Table: maximum gap near the Fermi level and maximum shift of a host atom of point defects in crystals that contain aluminium

We calculated maximum gap near the Fermi level and maximum shift of a host atom for 8 point defects in crystals that contain aluminium. The method was PBE and the program was VASP 6.6.1. The results are collected in the table below.

```
crystal	crystal structure	defect	max. gap near the Fermi level (eV)	max. shift of a host atom (Å)
ScAl3N4	Pm-3m	N vacancy (next to 6 Al), cell of 31 atoms	2.1	0.1
ScAlN2	C2/m	Sc vacancy, +1% biaxial strain in the (11-20) plane, cell of 35 atoms	1.1	0.1
Sc3AlInN5	R3m	Al-on-Sc antisite (site 3 of 3), cell of 30 atoms	1.2	0.1
Al2O3	C2/m	O vacancy (site 1 of 3), cell of 29 atoms	3.2	0.2
AlGa2AsP2	P3m1	Ga interstitial, cell of 25 atoms	0.5	0.2
Sc2AlInO6	R3	In vacancy, cell of 39 atoms	3.4	0.3
Sc2Al3InN6	Amm2	N vacancy (site 2 of 6), cell of 23 atoms	0.8	0.5
Al6PN5	Cm	Al vacancy (site 1 of 6), cell of 35 atoms	1.1	2.5
```

Put the maximum gap near the Fermi level column next to the maximum shift of a host atom column and no pattern appears. In this set there is no clear link between them. For the maximum shift of a host atom, a mean of 0.2 Å holds for the 5 crystals that contain scandium, and a mean of 1.0 Å for the others.